Band gap and maximum atomic spin moment of crystals of space group P-3m1

The table below lists band gap and maximum atomic spin moment for 10 crystals of space group P-3m1, all calculated with AM05 in VASP 6.6.1.

| crystal | band gap (eV) | max. spin moment of an atom (μB) |
|---|---|---|
| K2LiFeF6 | 1.3 | 4.11 |
| NaVS2 | 0.0 | 1.81 |
| Cs2LiFeF6 | 1.4 | 4.11 |
| MnAg2N2 | 0.0 | 2.45 |
| NbMnP2 | 0.0 | 1.72 |
| LiTl2FeF6 | 1.3 | 4.10 |
| Na2LiFeF6 | 1.3 | 4.12 |
| Li2MnN2 | 0.2 | 2.78 |
| CoNi5O6 | 0.0 | 2.29 |
| Rb2LiFeF6 | 1.3 | 4.11 |

In most cases, a crystal whose maximum atomic spin moment is larger also has a larger band gap. Against the trend, Na2LiFeF6 combines a larger maximum atomic spin moment than Cs2LiFeF6 (4.12 μB versus 4.11 μB) with a smaller band gap (1.3 eV versus 1.4 eV). The 5 crystals that contain iron have a mean maximum atomic spin moment of 4.11 μB. The others average 2.21 μB. Na2LiFeF6 shows the largest maximum atomic spin moment in the table (4.12 μB), while NbMnP2 shows the smallest (1.72 μB).